The 15 films with (110) faces in this table are compared by mean nearest-neighbour distance and surface energy. The calculations used PET-MAD-S 1.6 and were run in UPET.

| crystal | crystal structure | film | mean nearest-neighbour distance (Å) | surface energy (J/m²) |
|---|---|---|---|---|
| VMn(110) | CsCl type | 15.9 Å | 2.4287 | 3.5 |
| Nb2WMo2(110) | C2/m | 8.5 Å | 2.6214 | 3.0 |
| TiTaSi4(110) | F222 | 6.3 Å | 2.4716 | 2.7 |
| V(110) | bcc | 8.5 Å | 2.4605 | 2.6 |
| AlRu(110) | CsCl type | 8.4 Å | 2.5573 | 2.4 |
| TaNb3(110) | Fm-3m | 7.0 Å | 2.7918 | 2.3 |
| Pd(110) | fcc | 8.4 Å | 2.6967 | 1.9 |
| CuPd(110) | CsCl type | 6.3 Å | 2.5617 | 1.7 |
| ZrAu2(110) | I4/mmm | 5.0 Å | 2.8635 | 1.3 |
| Al(110) | fcc | 8.5 Å | 2.7701 | 1.1 |
| GaSb(110) | zinc blende | 10.8 Å | 2.6418 | 0.6 |
| LiIn(110) | CsCl type | 9.4 Å | 2.9859 | 0.5 |
| InSb(110) | zinc blende | 11.7 Å | 2.8152 | 0.5 |
| PbS(110) | rock salt | 8.3 Å | 2.7336 | 0.3 |
| HgTe(110) | zinc blende | 11.5 Å | 2.8020 | 0.2 |

Sorted by surface energy, the crystals fall roughly into the reverse order by mean nearest-neighbour distance. A higher surface energy usually comes with a smaller mean nearest-neighbour distance. The tendency does not hold for ZrAu2(110) and PbS(110). The surface energy of ZrAu2(110), 1.3 J/m², is higher than that of PbS(110), 0.3 J/m², but its mean nearest-neighbour distance, 2.8635 Å, is larger than the 2.7336 Å of PbS(110). The mean nearest-neighbour distance is largest for LiIn(110) (2.9859 Å) and smallest for VMn(110) (2.4287 Å).